### Films with (001) faces compared by net spin moment per atom and work function

For 8 films with (001) faces, the net spin moment per atom and work function listed here come from calculations with r2SCAN, carried out in VASP 6.6.1. Before these calculations, the crystal structures had been relaxed with a different method, PBE.

\begin{tabular}{lrrrr}
\hline
crystal & crystal structure & film & net moment per atom (μB) & work function (eV) \\
\hline
VO2(001) & rutile & 7.1 Å & 0.200 & 5.222 \\
V4GaS8(001) & F-43m & 9.7 Å & 0.380 & 5.069 \\
Ni3Pd2(001) & C2/m & 10.9 Å & 0.622 & 4.706 \\
Fe2Ni2Pt(001) & – & 13 Å, Pt at the surface & 1.601 & 4.836 \\
Co3Ir2(001) & Immm & 6.5 Å & 1.604 & 4.905 \\
Mn2As(001) & P4/nmm & 6.3 Å & 2.217 & 3.742 \\
Fe(001) & bcc & 11.3 Å & 2.768 & 3.760 \\
EuS(001) & rock salt & 8.8 Å & 3.499 & 2.355 \\
\hline
\end{tabular}

The largest net spin moment per atom in the table belongs to EuS(001), at 3.499 μB, while VO2(001) sits at the other end with 0.200 μB. As a rule, crystals with a larger net spin moment per atom here have a smaller work function, though the pattern is not without exceptions. The comparison between Co3Ir2(001) and Ni3Pd2(001) breaks the pattern. The net spin moment per atom is 1.604 μB for Co3Ir2(001) and 0.622 μB for Ni3Pd2(001), but the work function of Co3Ir2(001), 4.905 eV, is larger than the 4.706 eV found for Ni3Pd2(001).